Using CP2K 2026.2 at the rev-vdW-DF2 level, the lattice parameter c and density were obtained for 8 crystals of the WC type. They are listed below.

| crystal | c (Å) | density (g/cm³) |
|---|---|---|
| SiC | 2.571 | 3.644 |
| ScN | 2.817 | 4.195 |
| NbN | 2.887 | 8.091 |
| WN | 2.898 | 16.117 |
| InN | 2.957 | 7.831 |
| PtRu | 4.418 | 16.756 |
| RuMo | 4.439 | 11.112 |
| TiTa | 4.872 | 10.690 |

The highest density belongs to PtRu (16.756 g/cm³) and the lowest to SiC (3.644 g/cm³). On the whole, the density is higher where the lattice parameter c is larger. The tendency does not hold for TiTa and WN. Although TiTa has the larger lattice parameter c of the two (4.872 Å, 2.898 Å), its density of 10.690 g/cm³ is lower than the 16.117 g/cm³ of WN. Compare PtRu and RuMo: the lattice parameter c is 4.418 Å and 4.439 Å, practically the same, but the density is 16.756 g/cm³ and 11.112 g/cm³.